Entries: 7 films with (110) faces that contain iron. For each, density of states near the Fermi level, work function and net spin moment per atom as calculated with LDA (VASP 6.6.1). Input structures: relaxed with PBE.

| crystal | crystal structure | film | DOS within 0.2 eV of the Fermi level (states/eV per atom) | work function (eV) | net moment per atom (μB) |
|---|---|---|---|---|---|
| FeCoPd2(110) | Pmmm | 8.7 Å | 1.113 | 5.26 | 1.38 |
| Fe(110) | bcc | 22.0 Å | 1.111 | 5.12 | 2.20 |
| Fe3Si(110) | Fm-3m | 9.9 Å | 1.006 | 5.09 | 1.32 |
| FeCoNi2B2(110) | Fmm2 | 7.3 Å | 0.999 | 4.98 | 0.55 |
| AlFe3(110) | Fm-3m | 4.1 Å | 0.923 | 4.90 | 1.66 |
| MnFeCoPt(110) | P4mm | 8.2 Å | 0.835 | 5.11 | 2.17 |
| ScTaFeCo(110) | P4mm | 8.7 Å | 0.788 | 4.34 | 0.00 |

Crystals with a higher density of states near the Fermi level mostly have a larger work function as well. Exception: FeCoNi2B2(110) has the higher density of states near the Fermi level (0.999 states/eV per atom vs 0.835 states/eV per atom for MnFeCoPt(110)), but its work function is smaller (4.98 eV vs 5.11 eV). FeCoPd2(110) has the highest density of states near the Fermi level in the table, 1.113 states/eV per atom. ScTaFeCo(110) has the lowest, 0.788 states/eV per atom.